Distance to the site's neighbours and density of states near the Fermi level calculated for point defects in crystals that contain platinum

The 16 point defects in crystals that contain platinum in the table below were treated with PBEsol in the unnamed plane-wave code, and their calculated distance to the site's neighbours and density of states near the Fermi level are listed.

| crystal | crystal structure | defect | mean distance to neighbours (Å) | DOS within 0.4 eV of the Fermi level (states/eV per atom) |
|---|---|---|---|---|
| Fe3Ni8Pt | Pmmm | 6.25% Co | 2.47 | 0.850 |
| CoPtSi2 | Pmn2_1 | Pd-doped, cell of 32 atoms | 2.56 | 0.262 |
| Fe6PdPt | P4/mmm | Ni-doped, cell of 32 atoms | 2.56 | 1.089 |
| Al2Pt | antifluorite | 6.25% Zn | 2.59 | 0.372 |
| Co3Ni3Pt2 | Pmmm | 16.7% Pd | 2.61 | 1.218 |
| Pd2Pt2Si3Ge | Pm | Al-doped, cell of 32 atoms | 2.62 | 0.255 |
| FeNi2Pt | Cmmm | 6.25% Pd | 2.62 | 1.015 |
| CoPt | P4/mmm | 25% Ir | 2.63 | 1.290 |
| Pt2Si3 | P6_3/mmc | Ga-doped, cell of 40 atoms | 2.67 | 0.292 |
| NiPt3 | Cu3Au type | 4.17% Zn | 2.68 | 1.399 |
| Pt2Si | I4/mmm | 6.25% Zn | 2.69 | 0.317 |
| Ti2PdPt9 | P4/mmm | Co-doped, cell of 24 atoms | 2.70 | 0.777 |
| YPt2Ge2 | Cmme | Pb-doped, cell of 30 atoms | 2.74 | 0.501 |
| PtSi | Pnma | 12.5% Zr | 2.75 | 0.377 |
| AgPt3 | Cu3Au type | 8.33% Ga | 2.77 | 0.808 |
| Pt2SiGe | Pm | 25% Sb | 2.82 | 0.301 |

We find no evident correlation between the distance to the site's neighbours and the density of states near the Fermi level across these crystals. Crystals that contain silicon, of which there are 6, show a mean density of states near the Fermi level of 0.301 states/eV per atom, against 0.932 states/eV per atom for the rest of the table.